# Calculated shear modulus and elastic constant C12 for crystals of space group P-3m1

The shear modulus and elastic constant C12 of 18 crystals of space group P-3m1 were calculated with MACE-MPA-0, using MACE 0.3.16, and are collected in the table.

```
crystal    shear modulus (GPa)  C12 (GPa)
NbAlTe2                  25.22      16.45
BaNa2S2                  22.52      22.19
BaMg2Sb2                 23.06      25.62
SnPb2S3                  23.69      30.91
MgCdTe2                  13.88      40.42
CoAgSn2                  32.90      55.13
Ca2Zn5Ni5                42.68      55.47
Hf4Al2CO                 75.53      84.01
SrNbAl2O6                53.18     105.02
SrHfAl2O6                59.02     109.07
Zr2CN4                   39.20     115.35
Sc2O3                    42.97     149.61
Ir2RuSi6                 13.55     168.41
Hf5NbC2N4               151.89     177.81
TaNb2Ru9                105.36     184.37
ZrWN2                   107.93     190.87
HfW2MoN4                163.19     257.66
WMoN2                   221.35     348.88
```

Crystals with a higher elastic constant C12 tend to have a higher shear modulus. Comparing Ir2RuSi6 with CoAgSn2 gives a counterexample. The elastic constant C12 of Ir2RuSi6 (168.41 GPa) exceeds that of CoAgSn2 (55.13 GPa), while the shear modulus of Ir2RuSi6 (13.55 GPa) is lower than that of CoAgSn2 (32.90 GPa). Averaged over the 3 crystals that contain tungsten, the shear modulus is 164.16 GPa. For the remaining crystals, the mean is 48.31 GPa.

It should be kept in mind that such calculations do not show whether every crystal listed can be made. Some have so far been described only on paper.